Listed below are 9 point defects in crystals that contain antimony with their maximum shift of a host atom and outward shift of the neighbours, each worked out in VASP 6.6.1 with PBE+D3(BJ).

| crystal | crystal structure | defect | max. shift of a host atom (Å) | mean outward shift of neighbours (Å) |
|---|---|---|---|---|
| SbSBr | Pnma | Sb vacancy, cell of 23 atoms | 2.22 | -0.525 |
| SbOF | Pnma | O vacancy, cell of 23 atoms | 0.37 | -0.077 |
| Bi2Sb2Te3Se3 | R3m | Te vacancy (site 3 of 3), cell of 29 atoms | 0.26 | -0.166 |
| BiSb3Te5Se | R3m | Te vacancy (site 4 of 5), cell of 29 atoms | 0.26 | -0.154 |
| Sb4Se3SI4 | Pm | Se-on-I antisite (site 3 of 4), cell of 24 atoms | 0.24 | -0.237 |
| AlSbSe3 | P3m1 | Al vacancy, cell of 34 atoms | 0.20 | -0.043 |
| Sb6Te5Se4 | Cm | Te-on-Se antisite (site 2 of 4), cell of 30 atoms | 0.14 | 0.093 |
| BiSbTe3 | R3m | Sb vacancy, cell of 34 atoms | 0.13 | -0.045 |
| Sb2Te2Se | R-3m | Te-on-Se antisite, +2% biaxial strain in the (0001) plane, cell of 35 atoms | 0.10 | 0.092 |

The outward shift of the neighbours and the maximum shift of a host atom mostly pull in opposite directions here: a larger outward shift of the neighbours usually comes with a smaller maximum shift of a host atom. Not all crystals follow this pattern. The outward shift of the neighbours is larger for the O vacancy in SbOF (-0.077 Å) than for the Se-on-I antisite in Sb4Se3SI4 (-0.237 Å), whereas the maximum shift of a host atom of the O vacancy in SbOF (0.37 Å) is larger than that of the Se-on-I antisite in Sb4Se3SI4 (0.24 Å).